# Crystals of space group P-3m1, calculated formation energy, bulk modulus and Debye temperature

The formation energy, bulk modulus and Debye temperature below were calculated for 8 crystals of space group P-3m1 with PBEsol, using Quantum ESPRESSO 7.5.

| crystal | formation energy (eV/atom) | bulk modulus (GPa) | elastic Debye temperature (K) |
|---|---|---|---|
| Be2AlRh3 | -0.780 | 220.6 | 541.8 |
| Sc3AuRh2 | -0.895 | 138.4 | 281.2 |
| YAl2InO6 | -2.831 | 190.4 | 609.2 |
| Al2InNi3 | -0.446 | 152.9 | 407.9 |
| NaLi2LaBi2 | -0.727 | 37.2 | 237.7 |
| KTlCl2 | -1.464 | 20.8 | 147.9 |
| KTlBr2 | -1.359 | 18.1 | 123.7 |
| KTlI2 | -1.167 | 15.2 | 104.3 |

As Debye temperature rises, bulk modulus mostly rises too. Compare YAl2InO6 with Be2AlRh3. With 609.2 K, YAl2InO6 has the higher Debye temperature (against 541.8 K), yet its bulk modulus of 190.4 GPa is lower than the 220.6 GPa of Be2AlRh3.

The bulk modulus is highest for Be2AlRh3, at 220.6 GPa, and lowest for KTlI2, at 15.2 GPa. Replacing one element by its heavier group neighbours lowers the bulk modulus each time: KTlCl2 20.8 GPa, KTlBr2 18.1 GPa, KTlI2 15.2 GPa.